**Notes on density, formation energy and volume per atom of crystals of space group P6_3/mmc that contain platinum**

I ran r2SCAN calculations in the unnamed plane-wave code for 6 crystals of space group P6_3/mmc that contain platinum and collected their density, formation energy and volume per atom in the table below. I did not calculate the mean atomic mass. It is fixed by the formula of each crystal.

\begin{tabular}{lrrrr}
\hline
crystal & density (g/cm³) & formation energy (eV/atom) & mean atomic mass (u) & volume per atom (Å³) \\
\hline
HfPt3 & 19.706 & -1.15 & 191 & 16.089 \\
Pt2Si3 & 9.909 & -0.54 & 95 & 15.900 \\
Mg2PtSn & 7.723 & -0.60 & 91 & 19.480 \\
Mn3Pt & 12.825 & 0.15 & 90 & 11.649 \\
BaPtS3 & 5.971 & -1.20 & 86 & 23.839 \\
Nb2Al3Pt & 8.197 & -0.77 & 77 & 15.594 \\
\hline
\end{tabular}

- Sorting by formation energy roughly reverses the order by volume per atom, since higher formation energies tend to come with smaller volumes per atom.
- One pair that does not fit is Pt2Si3 (formation energy -0.54 eV/atom, volume per atom 15.900 Å³) and Nb2Al3Pt (formation energy -0.77 eV/atom, volume per atom 15.594 Å³). The formation energy of Pt2Si3 is higher, and still its volume per atom is larger.
- The volume per atom ranges from 11.649 Å³ for Mn3Pt to 23.839 Å³ for BaPtS3.